Calculated refractive index and lattice parameter b for crystals of space group Pm that contain fluorine

We calculated the refractive index and lattice parameter b of 6 crystals of space group Pm that contain fluorine with PBEsol in the unnamed plane-wave code, and the table collects the results.

| crystal | long-wavelength refractive index | b (Å) |
|---|---|---|
| Ba4Cl5F3 | 1.757 | 4.4939 |
| Ca4Cl5F3 | 1.756 | 3.8501 |
| Ba4Cl3F5 | 1.673 | 4.3340 |
| Ba4ClF7 | 1.614 | 4.1886 |
| Ca4ClF7 | 1.559 | 3.7005 |
| Mg4ClF7 | 1.418 | 3.1597 |

Ba4Cl5F3 has the largest lattice parameter b in the table, 4.4939 Å, and Mg4ClF7 the smallest, 3.1597 Å. The refractive index and the lattice parameter b tend to rise together: a higher refractive index usually means a larger lattice parameter b. Ca4Cl5F3 and Ba4Cl3F5 go against this tendency: Ca4Cl5F3 has the higher refractive index (1.756 against 1.673), yet its lattice parameter b, 3.8501 Å, is smaller than that of Ba4Cl3F5, 4.3340 Å. Of the crystals listed, 3 contain barium. Their mean lattice parameter b is 4.3388 Å, compared with 3.5701 Å for the others.